### Crystals that contain oxygen: band gaps

The table lists band gaps for 6 crystals that contain oxygen, calculated with PBE0@PBE in GPAW 26.7.0. Before this step, each structure was relaxed with LDA. Unlike the other columns, mean atomic mass is fixed by the formula.

| crystal | structure | band gap (eV) | mean atomic mass (u) |
|---|---|---|---|
| SiO2 | P4_2/mnm | 8.6 | 20.0 |
| ZrHfSi2O8 | I-4m2 | 7.8 | 37.8 |
| Sr3ZrHf2O9 | P4/mmm | 6.2 | 57.0 |
| Al2GaInO6 | P-3m1 | 5.3 | 33.5 |
| Sr2NbAlO6 | P4/mmm | 3.2 | 39.1 |
| Hf2NbIrO8 | Cmm2 | 2.9 | 64.2 |

A larger band gap generally goes with a lower mean atomic mass, though not in every case. An exception: ZrHfSi2O8 has a larger band gap than Al2GaInO6 (7.8 eV, 5.3 eV), while its mean atomic mass of 37.8 u is higher than the 33.5 u of Al2GaInO6. The largest band gap in the table belongs to SiO2 (8.6 eV), the smallest to Hf2NbIrO8 (2.9 eV). Some of these crystals exist only on paper. The calculations do not show which of them can be made.